Data on crystals of space group C2: minimum direct gap, effective hole mass and effective electron mass

Below are the minimum direct gap, effective hole mass and effective electron mass of 8 crystals of space group C2. All values come from GLLB-SC calculations run in GPAW 26.7.0. Before these calculations, all structures had been relaxed with r2SCAN.

| crystal | minimum direct gap (eV) | hole mass (mₑ) | electron mass (mₑ) |
|---|---|---|---|
| GeC3O8 | 7.104 | 2.300 | 1.0 |
| SiGe3O8 | 6.901 | 3.497 | 0.6 |
| Hf3Ge3N8 | 3.533 | 1.040 | 0.5 |
| HfSnTe2Se2 | 1.133 | 0.725 | 0.5 |
| K2Hg3Ge2S8 | 3.319 | 0.945 | 0.4 |
| Si5SnC6 | 2.647 | 0.581 | 0.3 |
| Cd4Bi6ICl | 0.800 | 0.262 | 0.3 |
| AlInHgTe2S2 | 1.577 | 0.364 | 0.2 |

The largest minimum direct gap in the table belongs to GeC3O8, at 7.104 eV, and the smallest to Cd4Bi6ICl, at 0.800 eV. The minimum direct gap and the effective hole mass tend to rise together: a larger minimum direct gap usually goes with a larger effective hole mass. GeC3O8 departs from this pattern relative to SiGe3O8. Its minimum direct gap is larger, 7.104 eV against 6.901 eV, while its effective hole mass is smaller, 2.300 mₑ against 3.497 mₑ. Averaged over the 4 crystals that contain germanium, the minimum direct gap is 5.214 eV. For the rest it is 1.539 eV.